Computed net spin moment per atom, density and mean nearest-neighbour distance of crystals that contain titanium

Below are the net spin moment per atom, density and mean nearest-neighbour distance of 8 crystals that contain titanium. All values were calculated at the PBE level with VASP.

| crystal | structure | net moment per atom (μB) | density (g/cm³) | mean nearest-neighbour distance (Å) |
|---|---|---|---|---|
| Ti2Ag | P6_3/mmc | 0.582 | 6.4 | 2.730 |
| Pr2TiAlO6 | R-3 | 0.500 | 6.5 | 2.031 |
| ZrTiNbO6 | P3m1 | 0.111 | 5.8 | 2.110 |
| TiCoCu2 | Pmmm | 0.096 | 7.8 | 2.403 |
| La3TiAl2O9 | P-3m1 | 0.065 | 6.4 | 2.070 |
| La2ScTiO6 | P4/mmm | 0.046 | 6.0 | 2.157 |
| Zr2TiNbO8 | P-4m2 | 0.033 | 5.7 | 2.023 |
| Sr2TiTaSe6 | P4/mmm | 0.022 | 5.6 | 2.709 |

Crystals with a higher density tend to have a larger net spin moment per atom as well, although the trend is not strict. Compare TiCoCu2 with Ti2Ag. The density is 7.8 g/cm³ for TiCoCu2 and 6.4 g/cm³ for Ti2Ag, so it is higher for TiCoCu2, yet the net spin moment per atom of TiCoCu2, 0.096 μB, is smaller than the 0.582 μB of Ti2Ag. At the upper end of the net spin moment per atom values is Ti2Ag with 0.582 μB. At the lower end is Sr2TiTaSe6 with 0.022 μB.